# Computed change in volume per atom and distance to the site's neighbours of point defects in crystals that contain arsenic

We calculated the change in volume per atom and distance to the site's neighbours of 11 point defects in crystals that contain arsenic with PBE, using VASP 6.6.1, and collected the results in the table below.

```
crystal      crystal structure                                                             defect  change in volume (%)  mean distance to neighbours (Å)
AlIn2AsP2                 P3m1                                         Ge-doped, cell of 24 atoms                   1.0                             2.54
Al2Ga3As2P3                 Cm                                          S-doped, cell of 30 atoms                  -0.6                             2.47
Al3SbAs2                  P3m1                                                            3.7% Be                  -1.2                             2.35
GaIn3As4                 P-43m                                         Pb-doped, cell of 32 atoms                   2.7                             2.82
Ga3AlAs4                  Amm2                                         Bi-doped, cell of 32 atoms                   2.2                             2.68
InAs                      Imm2  Bi-doped, +3% biaxial strain in the (110) plane, cell of 32 atoms                   1.0                             2.91
Nb3AsP2                     C2                                                           8.33% Si                   0.4                             2.60
Ga4SbAs3                   R3m                                                             25% Si                  -0.6                             2.47
AlIn4As3P2                 R3m                                                             25% Cd                  -0.6                             2.60
Ga2SbAs                    R3m                                                           14.3% Sn                   0.0                             2.62
Ga5InAs6                    Cm                                                             10% Fe                  -1.0                             2.40
```

The change in volume per atom ranged from -1.2 % for Al3SbAs2 with 3.7% Be to 2.7 % for Pb-doped GaIn3As4. The data showed a general tendency for the change in volume per atom to be larger where the distance to the site's neighbours was larger. One deviation concerned Ga2SbAs with 14.3% Sn and Ge-doped AlIn2AsP2. Although Ga2SbAs with 14.3% Sn had the larger distance to the site's neighbours, with 2.62 Å against 2.54 Å, its change in volume per atom (0.0 %) was smaller than that of Ge-doped AlIn2AsP2 (1.0 %). The mean change in volume per atom was -0.6 % among the 3 crystals that contain antimony and 0.6 % among the others.